Unnamed-code calculations with HSE06 give the minimum direct gap and lattice parameter a of the 7 crystals of space group P3m1 that contain phosphorus listed here. The mean atomic mass requires no calculation beyond the formula.

| crystal | mean atomic mass (u) | minimum direct gap (eV) | a (Å) |
|---|---|---|---|
| Al2Ga4Sb3P3 | 65.92 | 0.2 | 4.09 |
| Ga6SbAs4P | 72.56 | 0.4 | 4.03 |
| In4AsP3 | 78.39 | 1.1 | 4.20 |
| AlIn5As3P3 | 76.56 | 1.1 | 4.19 |
| Al6SbAs4P | 51.19 | 1.3 | 4.04 |
| Al2Ga4As3P3 | 54.21 | 1.8 | 3.93 |
| AlIn3P4 | 61.92 | 1.9 | 4.09 |

Among these crystals, In4AsP3 shows the largest lattice parameter a and Al2Ga4As3P3 the smallest, with 4.20 Å and 3.93 Å. Mean atomic mass and lattice parameter a tend to increase together across the table. An exception is Ga6SbAs4P: its mean atomic mass is higher than that of AlIn3P4 (72.56 u against 61.92 u), yet its lattice parameter a is smaller (4.03 Å against 4.09 Å). A mean lattice parameter a of 4.16 Å holds for the 3 crystals that contain indium, compared with 4.02 Å for the others.